**Point defects in crystals that contain zirconium: maximum atomic spin moment and density of states near the Fermi level**

This table gives calculated values of maximum atomic spin moment and density of states near the Fermi level for 6 point defects in crystals that contain zirconium. The calculations were done with PBEsol in Quantum ESPRESSO.

| crystal | crystal structure | defect | max. spin moment of an atom (μB) | DOS within 0.4 eV of the Fermi level (states/eV per atom) |
|---|---|---|---|---|
| ZrFe2 | cubic Laves | Fe-on-Zr antisite, cell of 24 atoms | 2.80 | 0.9 |
| Zr3Mn2Ga6 | Pmmn | 8.33% Ge | 2.07 | 0.5 |
| ZrN | rock salt | 12.5% V | 1.14 | 0.3 |
| ZrVCoSi2 | I-4m2 | 25% Ge | 0.86 | 0.8 |
| Sr2ZrRuO6 | I4/m | 16.7% F | 0.55 | 0.4 |
| ZrCo2 | cubic Laves | Al-doped, cell of 24 atoms | 0.00 | 1.2 |

If you compare the maximum atomic spin moment with the density of states near the Fermi level, you will not find any clear pattern here. Of the crystals in the table, the Fe-on-Zr antisite in ZrFe2 has the largest maximum atomic spin moment, at 2.80 μB, and Al-doped ZrCo2 has the smallest, at 0.00 μB.